**Crystals of space group Cmmm: calculated volume per atom, density of states near the Fermi level and Fermi velocity**

The table below gives the volume per atom, density of states near the Fermi level and Fermi velocity for 15 crystals of space group Cmmm. All values were obtained from LDA calculations carried out in VASP 6.6.1.

| crystal | volume per atom (Å³) | DOS within 0.2 eV of the Fermi level (states/eV per atom) | mean Fermi velocity (×10⁵ m/s) |
|---|---|---|---|
| ZrNb | 19.03 | 1.68 | 4.36 |
| Ni2CuRu | 11.15 | 1.38 | 2.42 |
| FeRu | 12.28 | 1.38 | 3.78 |
| CuRu | 12.51 | 1.24 | 3.71 |
| FeCo | 10.46 | 1.22 | 3.07 |
| CuRh | 12.51 | 1.20 | 3.63 |
| CoCu | 10.55 | 1.15 | 2.87 |
| ZrW | 17.55 | 1.14 | 5.43 |
| TiRe | 14.49 | 0.94 | 4.80 |
| AgW | 15.74 | 0.63 | 5.85 |
| ZrTiSi2 | 15.55 | 0.52 | 4.11 |
| TiTaSi2 | 14.64 | 0.51 | 4.53 |
| ZrTi2N | 14.36 | 0.45 | 3.68 |
| TaSi | 15.18 | 0.41 | 8.34 |
| In2AgAu | 20.11 | 0.29 | 10.43 |

The largest volume per atom in the table belongs to In2AgAu (20.11 Å³) and the smallest volume per atom to FeCo (10.46 Å³). For the majority of entries, a crystal whose Fermi velocity is higher than that of another also has a larger volume per atom. Comparing TaSi and ZrNb shows a deviation from this behaviour, since TaSi combines a higher Fermi velocity (8.34 ×10⁵ m/s against 4.36 ×10⁵ m/s) with a volume per atom that is smaller (15.18 Å³ against 19.03 Å³).